For 6 point defects in crystals that contain germanium we calculated the maximum gap near the Fermi level, change in volume per atom and distance to the site's neighbours with LDA, using VASP 6.6.1. The results are collected in the table below.

```
crystal,crystal structure,defect,max. gap near the Fermi level (eV),change in volume (%),mean distance to neighbours (Å)
Si2GeO6,C2,"Sb-doped, cell of 36 atoms",2.520,3.716,1.962
Si3Ge3N8,C2,"Sb-doped, cell of 28 atoms",1.742,3.439,2.053
TiGeC2,P6_3mc,"In-doped, cell of 32 atoms",0.651,2.039,2.170
Ge3N4,Fd-3m,"V-doped, cell of 28 atoms",1.376,0.464,1.871
Si2Ge,P3m1,"P-doped, cell of 36 atoms",0.374,-0.818,2.321
Si5GeN8,Pm,"S-doped, cell of 42 atoms",3.515,3.282,2.110
```

A larger maximum gap near the Fermi level is, on the whole, accompanied by a larger change in volume per atom. V-doped Ge3N4 and In-doped TiGeC2 depart from this pattern: with 1.376 eV against 0.651 eV, V-doped Ge3N4 has the larger maximum gap near the Fermi level, yet its change in volume per atom of 0.464 % is smaller than the 2.039 % found for In-doped TiGeC2. At 3.716 %, the change in volume per atom of Sb-doped Si2GeO6 is the largest in the set. The smallest value, -0.818 %, belongs to P-doped Si2Ge.